**Table of point defects in crystals that contain antimony with their computed maximum shift of a host atom and outward shift of the neighbours**

For 11 point defects in crystals that contain antimony we calculated the maximum shift of a host atom and outward shift of the neighbours with SevenNet-0 in SevenNet 0.13.0, and the table collects the results.

| crystal | crystal structure | defect | max. shift of a host atom (Å) | mean outward shift of neighbours (Å) |
|---|---|---|---|---|
| HfTiCo2Sb2 | R3m | Co vacancy (next to 1 Hf, 4 Sb and 3 Ti), cell of 23 atoms | 0.23 | -0.034 |
| GaIn2Sb3 | P3m1 | Sb-on-In antisite (site 1 of 2), cell of 24 atoms | 0.07 | 0.059 |
| Sb2Te3 | – | Te vacancy (6-fold site), sheet, cell of 34 atoms | 0.17 | 0.093 |
| AlGa3InSb5 | R3m | Ga vacancy (site 2 of 3), cell of 29 atoms | 0.36 | -0.260 |
| AuSb2 | Pa-3 | Au vacancy, cell of 23 atoms | 0.43 | -0.354 |
| Al2In4Sb3As3 | P3m1 | Al vacancy (next to 1 As and 3 Sb), cell of 35 atoms | 0.34 | -0.258 |
| SrCuSb | P6_3/mmc | Cu vacancy, cell of 23 atoms | 0.06 | -0.064 |
| AlIn5Sb2P4 | P3m1 | P vacancy (site 1 of 4), cell of 35 atoms | 1.50 | -0.430 |
| AlGa2Sb2P | P3m1 | Al-on-Sb antisite (next to 1 Al and 3 Ga), cell of 24 atoms | 0.09 | -0.077 |
| Al3Ga2Sb5 | Imm2 | Al-on-Ga antisite, cell of 30 atoms | 0.01 | 0.000 |
| ZrCoSb | half-Heusler | Co-on-Sb antisite, cell of 24 atoms | 0.24 | 0.004 |

If you scan the outward shift of the neighbours column, the top value belongs to the Te vacancy in Sb2Te3 with 0.093 Å and the bottom value to the P vacancy in AlIn5Sb2P4 with -0.430 Å. As a rough pattern, crystals with a larger maximum shift of a host atom tend to have a smaller outward shift of the neighbours, though not every pair follows it. Not every pair fits. For the Te vacancy in Sb2Te3 the maximum shift of a host atom is 0.17 Å and for the Cu vacancy in SrCuSb it is 0.06 Å, so the Te vacancy in Sb2Te3 is ahead there. Its outward shift of the neighbours, however, is larger: 0.093 Å for the Te vacancy in Sb2Te3, -0.064 Å for the Cu vacancy in SrCuSb. A quick split helps here: the 4 crystals that contain indium come to -0.222 Å in mean outward shift of the neighbours, the others to -0.062 Å.